For 12 crystals that contain zirconium, we calculated the band gaps with HSE06@PBE, using GPAW, and collect the results here. Prior to these calculations, each structure was relaxed using PBE. Mean atomic mass is set by the formula alone and is not a calculated quantity.

```
crystal              mean atomic mass (u)  band gap (eV)
ZrHfO4 (I4_1/a)                      55.6          6.265
Sr2ZrHfO6 (I4/m)                     54.1          5.644
Sr2ZrHfO6 (P4/mcc)                   54.1          5.638
ZrO2 (rutile)                        41.1          5.493
Sr3Zr2HfO9 (P4/mmm)                  51.2          5.234
ZrSiN2O (Cc)                         32.7          4.854
ZrGeO4 (P2_1/c)                      38.0          4.109
ZrSiGe2O8 (P-1)                      32.7          3.843
LiZrHfBiO6 (I-4)                     58.2          3.496
ZrSiO4 (Cmmm)                        30.6          3.344
Zr3N4 (Fd-3m)                        47.1          1.801
ZrPbTe3 (P4mm)                      136.2          0.701
```

The largest band gap in the table belongs to ZrHfO4 (6.265 eV), the smallest to ZrPbTe3 (0.701 eV). For these crystals, knowing the band gap says little about the mean atomic mass. Averaged over the 5 entries that contain hafnium, the band gap is 5.255 eV. For the rest it is 3.449 eV.